This table holds calculated minimum direct gap, density and volume per atom for 9 crystals of space group R3m. The method was optB88-vdW, and the program SIESTA 5.4.2. The mean atomic mass requires no calculation of the kind described here. It is fixed by the formula.

| crystal | minimum direct gap (eV) | density (g/cm³) | mean atomic mass (u) | volume per atom (Å³) |
|---|---|---|---|---|
| ScSbTe2Se | 0.40 | 5.6 | 100.18 | 29.47 |
| AlIn4P5 | 0.70 | 4.1 | 64.11 | 25.73 |
| ScSbTeSe2 | 0.80 | 5.4 | 90.45 | 27.62 |
| ZnTe | 1.23 | 5.5 | 96.49 | 29.08 |
| CdZnS2 | 1.30 | 4.3 | 60.48 | 23.22 |
| AlBP2 | 1.49 | 2.5 | 24.93 | 16.65 |
| AgPO3 | 1.76 | 4.7 | 37.37 | 13.32 |
| BaHfN2 | 2.32 | 7.2 | 85.96 | 19.87 |
| Mg7Se3S4 | 2.77 | 2.5 | 38.23 | 24.93 |

Of all entries, Mg7Se3S4 has the largest minimum direct gap (2.77 eV) and ScSbTe2Se the smallest (0.40 eV). As a tendency, the crystals whose minimum direct gap is larger show a smaller volume per atom. Compared with AlBP2, Mg7Se3S4 has a larger minimum direct gap, 2.77 eV against 1.49 eV. Its volume per atom, however, is larger: 24.93 Å³ against 16.65 Å³. Another exception is found for ZnTe and AlIn4P5. Although ZnTe has the larger minimum direct gap (1.23 eV, against 0.70 eV for AlIn4P5), its volume per atom of 29.08 Å³ is larger than that of AlIn4P5, which is 25.73 Å³. Of the crystals listed, 3 contain tellurium. Their mean minimum direct gap is 0.81 eV, while that of the others is 1.72 eV.